**Computed density of states near the Fermi level, distance to the site's neighbours and change in volume per atom for point defects in crystals that contain chromium**

I ran PBE calculations in GPAW 26.7.0 for 11 point defects in crystals that contain chromium, and the table below gives the density of states near the Fermi level, distance to the site's neighbours and change in volume per atom that came out of them.

| crystal | crystal structure | defect | DOS within 0.4 eV of the Fermi level (states/eV per atom) | mean distance to neighbours (Å) | change in volume (%) |
|---|---|---|---|---|---|
| CrWB8 | C2/m | 4.17% C | 0.1 | 1.7529 | -0.499 |
| MnCrTl2Cl6 | P4/mmm | 8.33% O | 0.2 | 1.8478 | -3.906 |
| Ti2CrN3 | P-3m1 | 25% W | 0.5 | 2.1709 | 1.254 |
| Ti3Cr3Al2C4 | P3m1 | 16.7% Nb | 0.6 | 2.2259 | 0.972 |
| Cr3C2 | Pnma | 12.5% P | 0.8 | 2.2803 | 4.590 |
| TiCrB | P-62m | 11.1% Cl | 0.7 | 2.3515 | 1.967 |
| LaCrGe3 | P6_3/mmc | 16.7% Mn | 0.4 | 2.4946 | -0.481 |
| Cr2CuSe4 | spinel | In-doped, cell of 28 atoms | 0.3 | 2.5889 | 3.996 |
| Cr3Si | Pm-3n | 16.7% Nb | 0.7 | 2.7036 | 7.829 |
| Cr2Se3 | R-3 | 25% Sn | 0.3 | 2.7830 | 10.239 |
| Cr2Al | I4/mmm | Sn-doped, cell of 27 atoms | 0.8 | 2.7914 | 1.617 |

The distance to the site's neighbours follows the change in volume per atom fairly well, in the sense that crystals whose change in volume per atom is larger mostly have a larger distance to the site's neighbours too. Cr3C2 with 12.5% P and Sn-doped Cr2Al go against the trend. With a change in volume per atom of 4.590 %, Cr3C2 with 12.5% P lies above Sn-doped Cr2Al at 1.617 %, while its distance to the site's neighbours is smaller, at 2.2803 Å against 2.7914 Å. Of all the crystals in the table, Cr2Se3 with 25% Sn has the largest change in volume per atom, at 10.239 %, while MnCrTl2Cl6 with 8.33% O has the smallest, at -3.906 %.